For 15 crystals that contain silicon, the table gives minimum direct gaps as calculated with RPBE in ABINIT 10.8.3. The crystal structures come from an earlier relaxation with PBEsol. Unlike the other columns, the mean atomic mass comes from the formula alone.

\begin{tabular}{lrrr}
\hline
crystal & structure & mean atomic mass (u) & minimum direct gap (eV) \\
\hline
SiO2 & rutile & 20.03 & 5.402 \\
Mg2SiO4 & spinel & 20.10 & 5.209 \\
SiC & zinc blende & 20.05 & 4.580 \\
MgZnSi2N4 & Pc & 25.24 & 4.082 \\
TiSiO4 & P2 & 23.32 & 4.077 \\
Si3GeO8 & Pmmm & 23.74 & 3.981 \\
Si3SnO8 & C2 & 27.58 & 3.700 \\
SiPbO3 & cubic perovskite & 56.66 & 3.315 \\
SnSiO4 & P2 & 35.13 & 2.943 \\
MgSiP2 & I-42d & 28.58 & 1.355 \\
Mg2SiS4 & spinel & 29.28 & 1.320 \\
SiGe & P3m1 & 50.36 & 0.879 \\
Si7Ge & Pmm2 & 33.65 & 0.727 \\
Si5Sn & Imm2 & 43.19 & 0.640 \\
Si7Sn & Pmm2 & 39.41 & 0.431 \\
\hline
\end{tabular}

Of all entries, SiO2 has the largest minimum direct gap (5.402 eV) and Si7Sn the smallest (0.431 eV). Crystals with a higher mean atomic mass mostly have a smaller minimum direct gap.

SiPbO3 and Si7Ge run against this: SiPbO3 has the higher mean atomic mass (56.66 u against 33.65 u), yet its minimum direct gap is larger (3.315 eV against 0.727 eV). The 7 crystals that contain oxygen have a mean minimum direct gap of 4.090 eV, the others one of 1.752 eV.